Effective hole mass, effective electron mass and minimum direct gap for a set of crystals of four elements

For 12 crystals of four elements, the effective hole mass, effective electron mass and minimum direct gap were calculated with PBE using SIESTA, and the results are collected in the following table.

| crystal | structure | hole mass (mₑ) | electron mass (mₑ) | minimum direct gap (eV) |
|---|---|---|---|---|
| AlGaIn2N4 | Cm | 0.3 | 0.1 | 0.75 |
| NaLaHf2Se6 | Amm2 | 0.6 | 0.4 | 0.98 |
| LaScAl2O6 | P4/mmm | 0.9 | 0.8 | 2.49 |
| SrZrAl2O6 | I-42m | 1.0 | 1.4 | 2.81 |
| LaLuAl2O6 | I-42m | 1.1 | 0.7 | 3.87 |
| BaCaSeO | P4/mmm | 1.1 | 0.4 | 1.70 |
| KTaBi2O6 | P4mm | 1.2 | 0.4 | 1.79 |
| ScAl2In3N6 | Cm | 1.3 | 0.2 | 1.27 |
| LaYAl2O6 | P-3m1 | 1.7 | 0.4 | 3.62 |
| Lu2TaNbO8 | C2 | 1.8 | 3.2 | 3.73 |
| ScGaIn2O6 | R3 | 2.1 | 0.3 | 2.35 |
| Li16Nb2N8O | R-3 | 3.0 | 1.1 | 3.54 |

Of all the entries, LaLuAl2O6 reaches the largest minimum direct gap and AlGaIn2N4 the smallest minimum direct gap, at 3.87 eV and 0.75 eV respectively. In most cases, a crystal with a larger effective electron mass also has a larger minimum direct gap. For LaScAl2O6 and LaYAl2O6 the tendency does not hold. With 0.8 mₑ, the effective electron mass of LaScAl2O6 is larger than the 0.4 mₑ of LaYAl2O6, yet its minimum direct gap, 2.49 eV, is smaller than 3.62 eV. In the comparison of SrZrAl2O6 with LaLuAl2O6, the tendency is broken once more. Here SrZrAl2O6 has the larger effective electron mass of the two, at 1.4 mₑ against 0.7 mₑ, whereas its minimum direct gap of 2.81 eV is smaller than the 3.87 eV of LaLuAl2O6. Averaged over the 9 crystals that contain oxygen, the minimum direct gap is 2.88 eV. For the remaining crystals the mean is 1.00 eV.

Calculations of this kind do not show whether all of these crystals can be made, and some of them exist only on paper.